Band gaps for a set of crystals that contain nitrogen

Below are calculated band gaps for 13 crystals that contain nitrogen. The calculations used HSE06 and ran in the unnamed code. These calculations start from structures that were already relaxed with PBEsol. The mean atomic mass is simply worked out from the chemical formula, not from the calculations.

| crystal | structure | band gap (eV) | mean atomic mass (u) |
|---|---|---|---|
| Y2ScGaN4 | Cm | 1.8 | 43.6 |
| ScIn3N4 | Pm | 1.7 | 55.7 |
| ScAl2InN4 | P-42m | 3.6 | 33.7 |
| LaNiBN | P4/nmm | 0.0 | 55.6 |
| Fe4N | Pm-3m | 0.0 | 47.5 |
| ScInN2 | P-3m1 | 2.1 | 46.9 |
| Si2GeN4 | P2_1/m | 5.2 | 26.4 |
| MgHf3N4 | Pm-3m | 0.0 | 77.0 |
| Sc3Al2GaN6 | C2/m | 1.9 | 28.5 |
| Sc2InN3 | P-3m1 | 2.2 | 41.1 |
| Ta5Nb5N12 | P321 | 0.0 | 69.9 |
| HfSn2N4 | Pm | 1.8 | 67.4 |
| GaN | wurtzite | 3.2 | 41.9 |

In most cases, the crystal with the larger band gap has the lower mean atomic mass. The tendency does not hold for HfSn2N4 and Fe4N. With 1.8 eV against 0.0 eV, HfSn2N4 has the larger band gap, but with 67.4 u against 47.5 u, its mean atomic mass is higher.